Data for crystals that contain phosphorus: minimum direct gaps

The table below lists the minimum direct gaps of 6 crystals that contain phosphorus, as I calculated them with TM in VASP. The crystal structures come from an earlier relaxation with r2SCAN. Unlike the other columns, the mean atomic mass comes from the formula, not from the calculations.

```
crystal    structure  minimum direct gap (eV)  mean atomic mass (u)
AlSiP            R3m                      2.0                    29
GaSiP            R3m                      1.4                    43
AlGeP           P3m1                      1.2                    44
Ga4In3P7         R3m                      1.0                    60
InSiP            R3m                      1.0                    58
In2CdGeP4      I-42m                      0.9                    67
```

Crystals with a larger minimum direct gap mostly have a lower mean atomic mass. Down the group, each replacement lowers the minimum direct gap: AlSiP 2.0 eV, GaSiP 1.4 eV, InSiP 1.0 eV.